**Mean nearest-neighbour distance, bulk modulus and Young's modulus of crystals that contain carbon**

The following table gives the mean nearest-neighbour distance, bulk modulus and Young's modulus of 9 crystals that contain carbon. The values are results of SevenNet-l3i5 calculations carried out in SevenNet 0.13.0.

```
crystal	mean nearest-neighbour distance (Å)	bulk modulus (GPa)	Young's modulus (GPa)
GePb2C (Cm)	2.48	45.12	37.72
In2CO (R3m)	2.19	98.52	112.99
NbCrSi3C5 (P3m1)	1.92	178.46	188.42
TiTa2CN2 (Cm)	2.09	227.79	270.87
ZrHfCN (P4/mmm)	2.32	256.02	372.58
HfNbC2 (Pmmn)	2.27	264.63	413.11
Ti2VCN2 (P3m1)	2.10	305.90	379.31
Ta2VCN2 (P3m1)	2.17	308.74	358.75
V2W3C2N3 (Pm)	2.14	362.38	407.58
```

As far as this table goes, the mean nearest-neighbour distance does not follow the bulk modulus in any clear way.